# Mean nearest-neighbour distance and surface energy of films with (001) faces

I ran PET-OMat-S+D3(BJ) calculations in UPET for 12 films with (001) faces. The table gives their mean nearest-neighbour distance and surface energy.

| crystal | crystal structure | film | mean nearest-neighbour distance (Å) | surface energy (J/m²) |
|---|---|---|---|---|
| Na3PS4(001) | I-43m | 10.4 Å | 2.3369 | 0.5 |
| SnS2(001) | Fd-3m | 5.3 Å | 2.4858 | 0.5 |
| CdS(001) | rock salt | 10.8 Å | 2.6762 | 0.6 |
| RhSb2(001) | P2_1/c | 6.0 Å | 2.5825 | 1.0 |
| SrZnO2(001) | Pnma | 5.6 Å | 2.0303 | 1.1 |
| ZrGeO4(001) | I4_1/a | 5.3 Å | 1.8452 | 1.2 |
| YP5(001) | P2_1/m | 5.2 Å | 2.2483 | 1.2 |
| LaScO3(001) | Pnma | 11.3 Å | 2.1293 | 1.4 |
| GaBiO3(001) | Pcca | 19.8 Å | 1.9229 | 1.4 |
| Si3GeO8(001) | Immm | 9.2 Å | 1.7589 | 1.5 |
| SnO2(001) | rutile | 4.8 Å | 1.9882 | 2.2 |
| ZrHfO4(001) | P2_1 | 10.6 Å | 2.0413 | 2.5 |

For the 3 crystals that contain sulfur, I get a mean surface energy of 0.5 J/m². The remaining ones give 1.5 J/m². Crystals with a higher surface energy mostly have a smaller mean nearest-neighbour distance. It is a tendency, not a strict rule. ZrHfO4(001) is one case that doesn't fit. Its surface energy of 2.5 J/m² is higher than the 1.2 J/m² of ZrGeO4(001). Its mean nearest-neighbour distance of 2.0413 Å is larger than the 1.8452 Å of ZrGeO4(001). RhSb2(001) and Na3PS4(001) form a further exception. RhSb2(001) has 1.0 J/m² for its surface energy and Na3PS4(001) has 0.5 J/m², so the surface energy of RhSb2(001) is higher. Even so, RhSb2(001) has a mean nearest-neighbour distance of 2.5825 Å, which is larger than the 2.3369 Å of Na3PS4(001).